For 7 crystals of space group P6_3mc, mean nearest-neighbour distance and density were calculated with MACE-MPA-0 in MACE. The table sums up what came out. The average atomic mass needs no calculation of this kind, since the formula fixes it.

```
crystal  mean atomic mass (u)  mean nearest-neighbour distance (Å)  density (g/cm³)
Ga3PN2                   44.7                               2.0303              5.2
CoAgO2                   49.7                               2.1134              7.5
K6ZnS4                   38.9                               2.8366              2.2
NdCuSn                  108.8                               2.8396              7.7
NaMgSb                   56.4                               2.8997              2.9
NdAuSn                  153.3                               2.9316             10.0
NdAgSn                  123.6                               2.9552              8.0
```

For mean nearest-neighbour distance, the range runs from 2.0303 Å for Ga3PN2 up to 2.9552 Å for NdAgSn. Sorting by mean nearest-neighbour distance mostly sorts by mean atomic mass as well: crystals with a larger mean nearest-neighbour distance generally show a higher mean atomic mass. K6ZnS4 and Ga3PN2 are a case where it does not hold. K6ZnS4 has 2.8366 Å for mean nearest-neighbour distance and Ga3PN2 has 2.0303 Å, yet the mean atomic mass of K6ZnS4 is lower, at 38.9 u against 44.7 u. For NaMgSb and NdAuSn the mean nearest-neighbour distance is almost equal (2.8997 Å vs. 2.9316 Å), whereas the mean atomic mass is clearly different (56.4 u vs. 153.3 u).